Minimum direct gaps for crystals that contain aluminium

Here are minimum direct gaps for 11 crystals that contain aluminium. The calculations used PBE+D2 and were carried out in ABINIT 10.8.3. The structures used here come from an earlier relaxation with PBEsol. The mean atomic mass follows directly from the formula of each crystal.

```
crystal	mean atomic mass (u)	minimum direct gap (eV)
AlGa2N3 (P6_3mc)	34.7	2.57
AlBAs2 (R3m)	46.9	0.53
Al2BN3 (P3m1)	17.8	4.08
GaAlP2 (R3m)	39.7	1.88
ScAl2N3 (P3m1)	23.5	3.10
AlBN2 (R3m)	16.5	3.90
AlN (wurtzite)	20.5	4.18
GaAlSb2 (R3m)	85.1	0.32
GaAlAs2 (R3m)	61.6	0.87
AlBP2 (R3m)	24.9	1.46
AlGaO3 (Cm)	28.9	3.38
```

The mean atomic masses mostly run against the minimum direct gaps. A crystal with a larger minimum direct gap usually has a lower mean atomic mass. AlGa2N3 and AlBP2 are one exception to this. The minimum direct gap of AlGa2N3 is larger (2.57 eV against 1.46 eV). Its mean atomic mass is higher (34.7 u against 24.9 u). For the 5 crystals that contain nitrogen, the minimum direct gap averages 3.57 eV. For all others it averages 1.41 eV.